**C-axis Drude plasma energy, basal-plane product of resistivity and mean free path and density of states near the Fermi level across crystals of space group P4/nmm**

For 6 crystals of space group P4/nmm, the table gives the c-axis Drude plasma energy, basal-plane product of resistivity and mean free path and density of states near the Fermi level as calculated with PBE in VASP.

| crystal | c-axis Drude plasma energy (eV) | basal-plane product of resistivity and mean free path (×10⁻¹⁶ Ω m²) | DOS within 0.2 eV of the Fermi level (states/eV per atom) |
|---|---|---|---|
| NiPdGe | 3.08 | 26.543 | 0.2 |
| FeS | 1.12 | 6.947 | 0.9 |
| NiPt | 5.51 | 5.644 | 1.5 |
| AlCu | 8.40 | 7.034 | 0.4 |
| TiS | 1.49 | 7.061 | 0.8 |
| TaRe | 4.14 | 9.735 | 0.7 |

With 1.5 states/eV per atom, NiPt tops the table in density of states near the Fermi level, and NiPdGe comes last with 0.2 states/eV per atom. A higher density of states near the Fermi level largely goes together with a smaller basal-plane product of resistivity and mean free path, though not for every pair of crystals. The tendency does not hold for TiS and AlCu. With a density of states near the Fermi level of 0.8 states/eV per atom, TiS exceeds AlCu (0.4 states/eV per atom) in this respect, but its basal-plane product of resistivity and mean free path of 7.061 ×10⁻¹⁶ Ω m² is larger than that of AlCu, which is 7.034 ×10⁻¹⁶ Ω m².